# Films with (11-20) faces and their calculated minimum direct gap and electron affinity

The following table reports calculated values of the minimum direct gap and electron affinity for 17 films with (11-20) faces, obtained at the HSE06@PBE level in GPAW 26.7.0. The crystal structures used here had previously been relaxed with PBE.

| crystal | crystal structure | film | minimum direct gap (eV) | electron affinity (eV) |
|---|---|---|---|---|
| GaBP2(11-20) | P3m1 | 5.3 Å | 1.090 | 4.986 |
| BiSb(11-20) | R3m | 6.7 Å | 0.885 | 4.190 |
| Ge2SnTeSe2(11-20) | P3m1 | 6.2 Å | 1.309 | 4.090 |
| Cd3Te2Se(11-20) | P3m1 | 6.9 Å | 2.075 | 3.803 |
| Al2InSb3(11-20) | P3m1 | 9.0 Å | 1.716 | 3.724 |
| CdZnS2(11-20) | R3m | 6.0 Å | 2.990 | 3.714 |
| Al2CS(11-20) | R3m | 10.4 Å | 1.822 | 3.522 |
| Ag2BrCl(11-20) | R-3m | 4.1 Å | 4.112 | 3.458 |
| ZnBeO2(11-20) | P3m1 | 8.9 Å | 4.191 | 3.241 |
| NaLiAl2S4(11-20) | P3m1 | 9.6 Å | 3.400 | 3.147 |
| ZnTe(11-20) | wurtzite | 8.7 Å | 2.793 | 3.079 |
| LaBiS3(11-20) | P3m1 | 9.2 Å | 2.742 | 2.970 |
| BeTe(11-20) | wurtzite | 14.0 Å | 3.001 | 2.822 |
| BaGeF6(11-20) | R-3m | 3.7 Å | 8.211 | 2.470 |
| LiTaO3(11-20) | R-3 | 7.9 Å | 6.002 | 2.237 |
| AlBN2(11-20) | P3m1 | 8.6 Å | 3.895 | 2.122 |
| SrPbF4(11-20) | R-3m | 8.4 Å | 6.274 | 1.220 |

Of the crystals in the table, GaBP2(11-20) has the largest electron affinity, at 4.986 eV, while SrPbF4(11-20) has the smallest, at 1.220 eV. Taken together, the entries show the minimum direct gap falling as the electron affinity grows in most cases, so that a larger electron affinity mostly goes with a smaller minimum direct gap. One pair that goes against it is Ag2BrCl(11-20) and LaBiS3(11-20). Although Ag2BrCl(11-20) has the larger electron affinity, 3.458 eV compared with 2.970 eV, its minimum direct gap of 4.112 eV is larger than the 2.742 eV of LaBiS3(11-20). A further exception is found in ZnBeO2(11-20) and BeTe(11-20): ZnBeO2(11-20) has the larger electron affinity (3.241 eV against 2.822 eV), yet its minimum direct gap of 4.191 eV is larger than the 3.001 eV of BeTe(11-20).